**Films with (0001) faces: surface energy and mean nearest-neighbour distance**

The following table contains surface energy and mean nearest-neighbour distance for 12 films with (0001) faces. The values were calculated with LAMMPS 22 Jul 2025 at the MEAM level.

| crystal | crystal structure | film | surface energy (J/m²) | mean nearest-neighbour distance (Å) |
|---|---|---|---|---|
| Ir(0001) | hcp | 15.6 Å | 2.8 | 2.7108 |
| Rh(0001) | hcp | 15.2 Å | 2.5 | 2.6818 |
| TiNi3(0001) | P6_3/mmc | 10.3 Å | 2.1 | 2.5055 |
| Co(0001) | hcp | 12.1 Å | 2.1 | 2.4665 |
| TiPd3(0001) | P6_3/mmc | 6.8 Å | 2.0 | 2.7412 |
| Ni(0001) | hcp | 10.2 Å | 1.6 | 2.4865 |
| Pd(0001) | hcp | 18.5 Å | 1.4 | 2.7405 |
| Cu(0001) | hcp | 10.3 Å | 1.2 | 2.5208 |
| Ag(0001) | P6_3/mmc | 4.8 Å | 0.8 | 2.7975 |
| LiMg2(0001) | P6_3/mmc | 7.6 Å | 0.7 | 3.0378 |
| Li(0001) | hcp | 5.0 Å | 0.4 | 2.9339 |
| Pb(0001) | hcp | 11.7 Å | 0.4 | 3.4132 |

Where the surface energy is higher, the mean nearest-neighbour distance is, as a rule, smaller. This tendency is not followed by Ir(0001) and Ni(0001). Although Ir(0001) has the higher surface energy (2.8 J/m² against 1.6 J/m²), its mean nearest-neighbour distance is larger (2.7108 Å against 2.4865 Å).